Work function, density of states near the Fermi level and surface energy of films with (010) faces that contain vanadium

The table lists the work function, density of states near the Fermi level and surface energy of 12 films with (010) faces that contain vanadium. All values were calculated with PBE in GPAW.

| crystal | crystal structure | film | work function (eV) | DOS within 0.2 eV of the Fermi level (states/eV per atom) | surface energy (J/m²) |
|---|---|---|---|---|---|
| VFeB2(010) | Amm2 | 9.0 Å | 4.428 | 0.65 | 3.6 |
| Ta2VCN2(010) | Amm2 | 9.0 Å | 4.278 | 0.79 | 3.3 |
| Zr3Ti2VC6(010) | C2/m | 14.3 Å | 3.261 | 0.31 | 3.1 |
| TiVCo2Si2(010) | P2_1/m | 5.5 Å | 4.652 | 1.32 | 2.7 |
| VMoH(010) | Cm | 4.7 Å | 3.907 | 0.89 | 2.6 |
| NbV(010) | Cmmm | 9.3 Å | 4.516 | 1.52 | 2.1 |
| VW2Si4Ge2(010) | Fmmm | 15.9 Å | 4.334 | 0.55 | 1.9 |
| HfVSi4(010) | Amm2 | 5.3 Å | 4.572 | 0.74 | 1.8 |
| TiVSi4(010) | P2_1/m | 7.1 Å | 4.493 | 0.55 | 1.5 |
| VWO4(010) | Cmmm | 10.3 Å | 4.971 | 0.51 | 0.7 |
| TaVO4(010) | Cmmm | 13.5 Å | 4.802 | 0.54 | 0.5 |
| VRuO4(010) | Cmmm | 6.7 Å | 6.170 | 0.75 | 0.4 |

The work function was largest for VRuO4(010) and smallest for Zr3Ti2VC6(010), with values of 6.170 eV and 3.261 eV. Where the work function was larger, the surface energy was mostly lower.

VFeB2(010) and VMoH(010) did not fit this. The work function of VFeB2(010) was larger (4.428 eV against 3.907 eV), but its surface energy, 3.6 J/m², was higher than the 2.6 J/m² of VMoH(010). A close match in work function (4.428 eV for VFeB2(010), 4.493 eV for TiVSi4(010)) did not carry over to the surface energy, which was 3.6 J/m² and 1.5 J/m² respectively. The 3 crystals that contain oxygen averaged 5.314 eV in work function, while all other crystals averaged 4.271 eV.